### A table of mean nearest-neighbour distance and surface energy for films with (001) faces that contain antimony

Here we look at 7 films with (001) faces that contain antimony. For each one, MACE-MPA-0 calculations in MACE gave the mean nearest-neighbour distance and surface energy shown in the table.

```
crystal      crystal structure    film  mean nearest-neighbour distance (Å)  surface energy (J/m²)
RhSbS(001)               P2_13  12.0 Å                                 2.45                    0.9
LaSbO4(001)               Pbcn   7.7 Å                                 2.03                    1.1
PdSb2(001)                C2/c  12.0 Å                                 2.66                    0.6
CdSb(001)                 Pbca   8.7 Å                                 2.85                    0.3
AuSb2(001)                Pa-3  13.3 Å                                 2.77                    0.3
PtSb2(001)                Pa-3  13.1 Å                                 2.69                    0.6
ScSb(001)            rock salt  14.7 Å                                 2.90                    0.5
```

In most cases a crystal with a larger mean nearest-neighbour distance than another has a lower surface energy. One pair that goes against it is ScSb(001) (mean nearest-neighbour distance 2.90 Å, surface energy 0.5 J/m²) and AuSb2(001) (mean nearest-neighbour distance 2.77 Å, surface energy 0.3 J/m²). ScSb(001) has the larger mean nearest-neighbour distance, yet its surface energy is higher.